### Table of electron affinity and minimum direct gap for films with (001) faces

For 8 films with (001) faces, we calculated the electron affinity and minimum direct gap with LDA in GPAW, and the results are collected below.

| crystal | crystal structure | film | electron affinity (eV) | minimum direct gap (eV) |
|---|---|---|---|---|
| RbAgF2(001) | – | 11 Å, Ag at the surface | 5.13 | 2.4 |
| TiO2(001) | I4_1/amd | 9.5 Å | 5.05 | 1.8 |
| Ta2O5(001) | C2/m | 10.3 Å | 4.59 | 2.2 |
| SiO2(001) | P4_32_12 | 5.2 Å | 4.48 | 3.4 |
| Sc2AlN3(001) | Cmcm | 8.7 Å | 3.32 | 0.6 |
| MgO(001) | – | 8 Å, O at the surface | 1.79 | 3.7 |
| NaF(001) | rock salt | 9.0 Å | 1.24 | 5.9 |
| RbF(001) | – | 11 Å, Rb at the surface | 0.92 | 5.2 |

The minimum direct gap is largest for NaF(001) and smallest for Sc2AlN3(001), at 5.9 eV and 0.6 eV respectively. A larger minimum direct gap tends to go with a smaller electron affinity, although not in every case. One exception is RbAgF2(001) against Sc2AlN3(001): RbAgF2(001) has the larger minimum direct gap (2.4 eV against 0.6 eV), yet its electron affinity is larger, at 5.13 eV compared with 3.32 eV. Averaged over the 3 entries that contain fluorine, the minimum direct gap comes to 4.5 eV, against 2.3 eV for the remaining crystals.